# Surface energy and mean nearest-neighbour distance for a set of films with (0001) faces

The table below lists the surface energy and mean nearest-neighbour distance of 16 films with (0001) faces, calculated with MACE-MPA-0 in MACE.

| crystal | crystal structure | film | surface energy (J/m²) | mean nearest-neighbour distance (Å) |
|---|---|---|---|---|
| AlGa8Ni6(0001) | R-3 | 9.7 Å | 1.3 | 2.4622 |
| Tb(0001) | hcp | 5.8 Å | 0.8 | 3.3498 |
| MgGeO3(0001) | R-3 | 9.2 Å | 1.0 | 1.9127 |
| GeO2(0001) | P3_221 | 5.8 Å | 1.5 | 1.7126 |
| Y2O3(0001) | R-3c | 10.1 Å | 1.4 | 2.1858 |
| La(0001) | hcp | 11.9 Å | 0.6 | 3.6638 |
| VSi2(0001) | P6_422 | 10.5 Å | 1.9 | 2.4736 |
| Ti(0001) | P6/mmm | 7.5 Å | 2.4 | 2.6965 |
| SiO2(0001) | P3_221 | 10.9 Å | 2.2 | 1.6037 |
| InCu3O2(0001) | R-3m | 13.1 Å | 0.1 | 1.9428 |
| ZnSnO3(0001) | R-3 | 18.7 Å | 0.5 | 2.0314 |
| GaInO3(0001) | R-3 | 4.8 Å | 1.3 | 2.0105 |
| Ga3Pt2(0001) | P-3m1 | 5.2 Å | 0.8 | 2.6015 |
| NbC(0001) | P6_3/mmc | 4.4 Å | 2.0 | 2.1307 |
| Co3Mo(0001) | P6_3/mmc | 6.0 Å | 2.5 | 2.4974 |
| Ti2O3(0001) | R-3c | 4.6 Å | 1.2 | 1.8795 |

Among these crystals, the surface energy is highest for Co3Mo(0001) (2.5 J/m²) and lowest for InCu3O2(0001) (0.1 J/m²). Within this table, the mean nearest-neighbour distance and the surface energy show no clear relation to each other. With values of 2.4622 Å and 2.4974 Å, AlGa8Ni6(0001) and Co3Mo(0001) are nearly alike in mean nearest-neighbour distance, whereas their surface energy of 1.3 J/m² and 2.5 J/m² sets them clearly apart.